For 16 crystals with the cubic perovskite structure, longitudinal speed of sound and mean nearest-neighbour distance were calculated with SevenNet-l3i5 in SevenNet 0.13.0 and are tabulated below.

\begin{tabular}{lrr}
\hline
crystal & longitudinal speed of sound (km/s) & mean nearest-neighbour distance (Å) \\
\hline
RbPbI3 & 2.633 & 3.4425 \\
KPbF3 & 3.798 & 2.6217 \\
KSnF3 & 4.265 & 2.5489 \\
NbPbO3 & 5.470 & 2.2287 \\
ScInO3 & 5.611 & 2.2025 \\
BaRuO3 & 6.001 & 2.2003 \\
BaGeO3 & 6.380 & 2.1591 \\
KMgF3 & 6.412 & 2.1940 \\
GaCoO3 & 6.437 & 1.9981 \\
NaMgF3 & 6.597 & 2.1403 \\
ZrGeO3 & 6.743 & 2.2431 \\
LiMgF3 & 6.905 & 2.1162 \\
BaTiO3 & 7.053 & 2.1845 \\
SrTiO3 & 7.751 & 2.1352 \\
YAlO3 & 8.285 & 2.0135 \\
ScAlO3 & 9.463 & 1.9750 \\
\hline
\end{tabular}

Where the mean nearest-neighbour distance is larger, the longitudinal speed of sound is usually lower. An exception is ZrGeO3: its mean nearest-neighbour distance is larger than that of BaGeO3 (2.2431 Å against 2.1591 Å), yet its longitudinal speed of sound is higher (6.743 km/s against 6.380 km/s). GaCoO3 and ScAlO3 match closely in mean nearest-neighbour distance, at 1.9981 Å and 1.9750 Å, yet their longitudinal speeds of sound are 6.437 km/s and 9.463 km/s.